What follows are the calculated density of states near the Fermi level, maximum atomic spin moment and degree of spin polarisation near the Fermi level of 13 crystals that contain iron. The method was LDA, and the program was the unnamed code. Before these calculations, the structures had already been relaxed with PBEsol.

| crystal | structure | DOS within 0.2 eV of the Fermi level (states/eV per atom) | max. spin moment of an atom (μB) | degree of spin polarisation (%) |
|---|---|---|---|---|
| Fe2Co3Cu3 | P4mm | 0.84 | 2.551 | 51.19 |
| FeGe | P2_13 | 0.95 | 1.020 | 48.79 |
| FeCoNiPt | Pmmm | 0.79 | 2.791 | 33.64 |
| MnFeNi5Pt | Immm | 0.86 | 3.039 | 26.00 |
| Fe2Co3Ni3 | P4mm | 0.87 | 2.611 | 46.60 |
| FeSn | P2_13 | 1.11 | 1.278 | 69.49 |
| MnFe2Ni5 | C222 | 1.10 | 2.588 | 20.91 |
| Fe3CoNi3 | Imm2 | 1.17 | 2.461 | 42.91 |
| Fe3CoPd3 | I4mm | 0.86 | 2.758 | 52.75 |
| FePb | P2_13 | 1.30 | 2.219 | 64.66 |
| Fe2Co3Au3 | P4mm | 0.80 | 2.830 | 58.84 |
| FeRuBi2O6 | P4/mmm | 0.52 | 3.020 | 38.83 |
| Fe2Co3Ag3 | P4mm | 0.79 | 2.786 | 55.82 |

Of all the crystals here, MnFeNi5Pt has the largest maximum atomic spin moment, at 3.039 μB. FeGe has the smallest, at 1.020 μB. Look down the table, and a pattern appears. A larger maximum atomic spin moment generally goes with a lower density of states near the Fermi level. The tendency does not hold for MnFeNi5Pt and Fe2Co3Ag3. Of the two, MnFeNi5Pt has the larger maximum atomic spin moment, at 3.039 μB compared with 2.786 μB. But its density of states near the Fermi level of 0.86 states/eV per atom is higher than the 0.79 states/eV per atom of Fe2Co3Ag3. One more pair runs against the pattern, Fe3CoNi3 and FeGe. Of the two, Fe3CoNi3 has the larger maximum atomic spin moment, 2.461 μB against 1.020 μB. Its density of states near the Fermi level is still higher, at 1.17 states/eV per atom compared with 0.95 states/eV per atom for FeGe. MnFeNi5Pt and FeRuBi2O6 have nearly the same maximum atomic spin moment, 3.039 μB and 3.020 μB. Their density of states near the Fermi level differs clearly, 0.86 states/eV per atom against 0.52 states/eV per atom. In Fe2Co3Cu3 2.551 μB, Fe2Co3Ag3 2.786 μB, Fe2Co3Au3 2.830 μB, a single element moves down its group. The maximum atomic spin moment climbs steadily along the way.